What follows is a table of elastic constant C13, shear modulus, Poisson's ratio and elastic constant C44 for 9 crystals that contain nickel, computed with UPET at the PET-OMat-S level.

\begin{tabular}{lrrrrr}
\hline
crystal & structure & C13 (GPa) & shear modulus (GPa) & Poisson's ratio & C44 (GPa) \\
\hline
Fe2Ni2Ir5Si & P4/mmm & 176 & 109.2 & 0.280 & 142 \\
FeCo2Ni & P4/mmm & 144 & 82.7 & 0.295 & 132 \\
HfFeCo3Ni3 & P4mm & 146 & 79.1 & 0.302 & 114 \\
Fe4Ni & I4/m & 145 & 62.9 & 0.325 & 104 \\
CoNiPt2 & R-3m & 118 & 93.6 & 0.300 & 78 \\
FeCo2Ni & P-6m2 & 62 & 80.1 & 0.273 & 69 \\
MnNiC2O6 & R-3 & 70 & 52.9 & 0.292 & 44 \\
NiAuSnSb & P3m1 & 69 & 32.7 & 0.340 & 34 \\
Cs2NiBrCl5 & I4mm & 9 & 4.2 & 0.336 & 4 \\
\hline
\end{tabular}

As a rule, though not without exceptions, the crystals whose shear modulus is higher are also those whose elastic constant C44 is higher. One departure from this trend is CoNiPt2: its shear modulus of 93.6 GPa is higher than that of HfFeCo3Ni3 (79.1 GPa), yet its elastic constant C44, 78 GPa, is lower than the 114 GPa of HfFeCo3Ni3. Averaged over the 5 crystals that contain iron, the shear modulus is 82.8 GPa. For the remaining crystals the mean is 45.9 GPa.